The table below lists 8 single layers with their ionisation energy, electron affinity, band gap and net spin moment per atom, all calculated with HSEsol in VASP 6.6.1. We took structures that had already been relaxed with PBE.

```
crystal	ionisation energy (eV)	electron affinity (eV)	band gap (eV)	net moment per atom (μB)
CrCl3	8.5	4.57	3.920	0.75
MnBiSbTe4	5.1	4.05	1.039	0.71
CrI3	6.6	4.48	2.073	0.75
CoCl2	8.1	4.19	3.961	1.00
VS2	6.7	5.48	1.221	0.33
MnPtSe2S2	6.0	5.44	0.601	0.50
CrBr3	7.7	4.60	3.079	0.75
V2WMoO10	7.7	5.12	2.554	0.14
```

For the electron affinity, the range runs from 4.05 eV for MnBiSbTe4 up to 5.48 eV for VS2. On the whole, the net spin moment per atom goes down as the electron affinity goes up: where the electron affinity is larger, the net spin moment per atom is mostly smaller. The trend does not hold for CrCl3 and MnBiSbTe4. The electron affinity is 4.57 eV for CrCl3 and 4.05 eV for MnBiSbTe4, while the net spin moment per atom is 0.75 μB for CrCl3, which is larger than the 0.71 μB of MnBiSbTe4.